The table below gives the defect formation energy, density of states near the Fermi level and maximum shift of a host atom for 10 point defects in crystals that contain iridium. All numbers come from PBEsol calculations run in the unnamed plane-wave code.

\begin{tabular}{lrrrrr}
\hline
crystal & crystal structure & defect & defect formation energy (eV) & DOS within 0.4 eV of the Fermi level (states/eV per atom) & max. shift of a host atom (Å) \\
\hline
Zr2PtIr3Si4 & P-4m2 & Zr interstitial, cell of 31 atoms & 4.38 & 0.4 & 1.1 \\
TiIr2WO8 & Immm & O vacancy (next to 1 Ir, 1 Ti and 1 W), cell of 23 atoms & 3.83 & 0.2 & 0.6 \\
BaIr2O6 & P-31m & Ir vacancy, cell of 26 atoms & 3.69 & 0.6 & 0.4 \\
IrWO5 & Amm2 & O vacancy (next to 2 Ir and 1 W), cell of 27 atoms & 2.46 & 0.3 & 0.2 \\
PaIr3 & P4/mmm & Ir vacancy (site 1 of 2), +2.4\% biaxial strain in the (001) plane, cell of 31 atoms & 2.24 & 0.6 & 0.1 \\
Ir3Te4Se4 & P-1 & Te-on-Ir antisite (site 1 of 3), cell of 33 atoms & 1.81 & 0.4 & 0.5 \\
Ti2Al2NiCu2Ir & P-4m2 & Al-on-Ir antisite, cell of 32 atoms & 1.69 & 0.5 & 0.1 \\
Al6Cu5Ir & Pmmm & Cu vacancy (next to 8 Al), cell of 23 atoms & 0.15 & 0.2 & 0.1 \\
IrO2 & I4\_1/amd & H interstitial, cell of 31 atoms & -0.17 & 0.5 & 0.3 \\
Ir3SnO8 & P2/m & Sn-on-Ir antisite (site 2 of 2), cell of 24 atoms & -1.62 & 0.4 & 0.1 \\
\hline
\end{tabular}

When the maximum shift of a host atom is larger, the defect formation energy is usually higher too. One exception can be seen when the H interstitial in IrO2 is compared with the Ir vacancy in PaIr3. The H interstitial in IrO2 has the larger maximum shift of a host atom, 0.3 Å against 0.1 Å. But its defect formation energy is lower, -0.17 eV against 2.24 eV. The defects are neutral. Their energies are for atoms exchanged with the pure elements.